Using VASP at the PBE level, I obtained the mean nearest-neighbour distance, density, formation energy and band gap of 17 crystals that contain calcium, as listed below.

| crystal | structure | mean nearest-neighbour distance (Å) | density (g/cm³) | formation energy (eV/atom) | band gap (eV) |
|---|---|---|---|---|---|
| CaMg2 | P6_3/mmc | 3.2491 | 1.738 | -0.112 | 0.00 |
| BaCaLi2Zn2 | Amm2 | 3.0261 | 3.512 | -0.102 | 0.00 |
| CaAl2 | cubic Laves | 2.9962 | 2.428 | -0.333 | 0.00 |
| CaZnTe2 | R-3m | 2.9959 | 5.264 | -0.820 | 0.36 |
| Ca4Mg3Ge4Pb | P-43m | 2.9545 | 3.712 | -0.414 | 0.00 |
| CaHgPbSe3 | P-6 | 2.8929 | 5.171 | -0.501 | 0.28 |
| CaLi2I4 | P-42m | 2.8350 | 3.198 | -1.443 | 4.05 |
| CaMg7Ge4 | P-43m | 2.8038 | 2.998 | -0.303 | 0.42 |
| BaCaCl2F2 | R-3m | 2.7526 | 3.182 | -2.929 | 3.22 |
| Ba3CaP2O | P4/mmm | 2.7245 | 3.656 | -1.265 | 0.00 |
| CaZnAl8Co2 | Cmmm | 2.5039 | 3.530 | -0.346 | 0.00 |
| CaTiTeO2 | P4/mmm | 2.3437 | 4.488 | -1.934 | 0.67 |
| Ca2TaFeO6 | I4/m | 2.0840 | 5.658 | -2.580 | 0.22 |
| Ca2ZrSnO6 | Amm2 | 2.0756 | 4.305 | -2.657 | 2.86 |
| CaMgO2 | Ama2 | 2.0543 | 2.584 | -2.677 | 3.06 |
| CaTi2PbSeO5 | Amm2 | 2.0432 | 5.224 | -2.424 | 1.15 |
| CaCO3 | R-3c | 1.5171 | 2.615 | -2.308 | 5.02 |

In most cases, the crystal with the higher formation energy also has the larger mean nearest-neighbour distance. One counterexample is CaCO3 compared with BaCaCl2F2. Its formation energy is higher (-2.308 eV/atom versus -2.929 eV/atom), while its mean nearest-neighbour distance is smaller (1.5171 Å versus 2.7526 Å). Comparing CaMg7Ge4 with CaZnTe2 gives another exception: although CaMg7Ge4 has the higher formation energy, -0.303 eV/atom against -0.820 eV/atom, its mean nearest-neighbour distance (2.8038 Å) is smaller than that of CaZnTe2 (2.9959 Å). I find the largest mean nearest-neighbour distance for CaMg2 (3.2491 Å) and the smallest for CaCO3 (1.5171 Å). PBE usually underestimates band gaps compared with measurement. The densities here are probably slightly too low, since PBE usually gives volumes slightly larger than measured.